Using UPET 0.3.1 with PET-MAD-S 1.6, we obtained the mean nearest-neighbour distance and surface energy of 7 films with (11-20) faces, listed in the table below.

```
crystal,crystal structure,film,mean nearest-neighbour distance (Å),surface energy (J/m²)
GaAlAs2(11-20),R3m,8.0 Å,2.434,0.8
Sb(11-20),R-3m,17.5 Å,2.856,0.6
YSi2(11-20),P6/mmm,8.1 Å,2.562,0.7
Al2AsP(11-20),P3m1,11.9 Å,2.368,0.8
Mg2Cd2HgS5(11-20),R3m,4.1 Å,2.412,0.4
TiSiC2(11-20),P3m1,4.9 Å,1.866,2.2
ScInN2(11-20),P3m1,3.5 Å,2.025,1.4
```

Crystals with a higher surface energy mostly have a smaller mean nearest-neighbour distance. An exception appears between YSi2(11-20) (surface energy 0.7 J/m², mean nearest-neighbour distance 2.562 Å) and Mg2Cd2HgS5(11-20) (surface energy 0.4 J/m², mean nearest-neighbour distance 2.412 Å). The surface energy is higher for YSi2(11-20), but its mean nearest-neighbour distance is larger. Sb(11-20) reaches the largest mean nearest-neighbour distance in the table (2.856 Å), while TiSiC2(11-20) has the smallest (1.866 Å).